Calculated data: maximum atomic spin moment, distance to the site's neighbours and change in volume per atom of 9 point defects in crystals that contain cobalt. Method: PBEsol. Program: Quantum ESPRESSO.

| crystal | crystal structure | defect | max. spin moment of an atom (μB) | mean distance to neighbours (Å) | change in volume (%) |
|---|---|---|---|---|---|
| Fe7Co | Im-3m | 7.14% Zn | 2.464 | 2.459 | 1.3 |
| CoCu2 | I4/mmm | 25% Fe | 2.552 | 2.493 | 0.0 |
| Co2Pt3Ir | P-3m1 | 16.7% Pd | 1.974 | 2.677 | -0.3 |
| YCo2 | cubic Laves | 12.5% Sr | 1.226 | 3.013 | 1.2 |
| FeCo2Ni | P4/mmm | 12.5% Zn | 2.625 | 2.489 | 0.3 |
| TiCo2Sn | Heusler | 25% Mo | 1.071 | 2.602 | 0.4 |
| Al2CoIr | P4/mmm | 25% Au | 0.545 | 2.610 | 4.5 |
| CoCu5 | P-3m1 | 20% Pd | 1.815 | 2.599 | 6.7 |
| CoCO3 | R-3c | 25% B | 2.645 | 1.377 | -0.1 |

Maximum atomic spin moment ranges from 0.545 μB for Al2CoIr with 25% Au to 2.645 μB for CoCO3 with 25% B. There is a tendency here. Crystals with a larger maximum atomic spin moment usually have a smaller distance to the site's neighbours. An example that breaks the trend is Co2Pt3Ir with 16.7% Pd, whose maximum atomic spin moment of 1.974 μB is larger than the 1.071 μB of TiCo2Sn with 25% Mo, but whose distance to the site's neighbours of 2.677 Å is larger than the 2.602 Å of TiCo2Sn with 25% Mo. A further case runs against the trend. YCo2 with 12.5% Sr has a larger maximum atomic spin moment than Al2CoIr with 25% Au (1.226 μB and 0.545 μB). Even so, the distance to the site's neighbours of YCo2 with 12.5% Sr is larger than that of Al2CoIr with 25% Au (3.013 Å and 2.610 Å).